## Table of formation energy, Poisson's ratio, Young's modulus and bulk modulus: crystals that contain tin

For 6 crystals that contain tin, the formation energy, Poisson's ratio, Young's modulus and bulk modulus below were computed with PBEsol using VASP 6.6.1.

| crystal | structure | formation energy (eV/atom) | Poisson's ratio | Young's modulus (GPa) | bulk modulus (GPa) |
|---|---|---|---|---|---|
| Si5GeSn2 | Amm2 | 0.09 | 0.2481 | 110.5 | 73.11 |
| SnPb3Te3Se | P4/mmm | −0.38 | 0.2554 | 69.9 | 47.60 |
| V2SnC | P6_3/mmc | −0.44 | 0.2651 | 208.3 | 147.83 |
| LiCdPtSn | F-43m | −0.50 | 0.3630 | 82.2 | 99.98 |
| Li4SnO4 | Cmcm | −1.93 | 0.2714 | 107.0 | 78.00 |
| ZrSnO3 | cubic perovskite | −2.42 | 0.3034 | 200.9 | 170.34 |

At the extremes of formation energy stand Si5GeSn2 with 0.09 eV/atom and ZrSnO3 with −2.42 eV/atom. Crystals with a higher formation energy mostly have a lower Poisson's ratio. Compare LiCdPtSn and Li4SnO4: the formation energy is −0.50 eV/atom against −1.93 eV/atom, so higher for LiCdPtSn, but the Poisson's ratio of LiCdPtSn, 0.3630, is higher than the 0.2714 of Li4SnO4.